Calculations with r2SCAN in VASP 6.6.1 gave the volume per atom and extinction coefficient at 193 nm of 7 crystals that contain hafnium, which are listed in the table.

```
crystal    structure  volume per atom (Å³)  extinction coefficient at 193 nm
Hf3NbAl12      Im-3m                  16.4                               2.9
Hf5Si3      P6_3/mcm                  18.3                               2.1
Zr2HfTiN2       Amm2                  15.0                               1.9
Ba2HfTiO6      Fm-3m                  13.6                               0.7
BaHfAs2O8      P-3m1                  16.2                               0.5
Ba2HfNbO6     P4/mmm                  14.1                               0.4
BaHfSb2O8      P-3m1                  17.8                               0.3
```

The highest extinction coefficient at 193 nm in the table belonged to Hf3NbAl12 (2.9), the lowest to BaHfSb2O8 (0.3). The volume per atom and the extinction coefficient at 193 nm showed no clear relation in this table.